This table holds 8 crystals of space group C2. Each row gives the transverse speed of sound and shear modulus, calculated with SevenNet-0+D3(BJ) in SevenNet.

```json
[
  {"crystal": "LuScSi2O7", "transverse speed of sound (km/s)": 3.646, "shear modulus (GPa)": 64.8},
  {"crystal": "Al3Ga4As7", "transverse speed of sound (km/s)": 2.549, "shear modulus (GPa)": 29.8},
  {"crystal": "Ga3AsP2O12", "transverse speed of sound (km/s)": 2.594, "shear modulus (GPa)": 25.2},
  {"crystal": "K2GePbO4", "transverse speed of sound (km/s)": 1.689, "shear modulus (GPa)": 14.2},
  {"crystal": "Zn6Te5Se", "transverse speed of sound (km/s)": 1.584, "shear modulus (GPa)": 14.1},
  {"crystal": "In4Cu3AgS8", "transverse speed of sound (km/s)": 1.704, "shear modulus (GPa)": 14.1},
  {"crystal": "Ga2In3Sb5", "transverse speed of sound (km/s)": 1.475, "shear modulus (GPa)": 12.2},
  {"crystal": "ZnHg2Se3", "transverse speed of sound (km/s)": 1.201, "shear modulus (GPa)": 11.4}
]
```

- At the top of the shear modulus scale stands LuScSi2O7, with 64.8 GPa. At the bottom stands ZnHg2Se3, with 11.4 GPa.
- As a rule, a higher transverse speed of sound comes with a higher shear modulus. The rule is a tendency, not a law.
- An exception is Ga3AsP2O12 against Al3Ga4As7. Its transverse speed of sound is higher (2.594 km/s against 2.549 km/s), yet its shear modulus is lower (25.2 GPa against 29.8 GPa).
- Group the crystals. Those that contain oxygen (3 of them) average 34.7 GPa in shear modulus. The remaining ones average 16.3 GPa.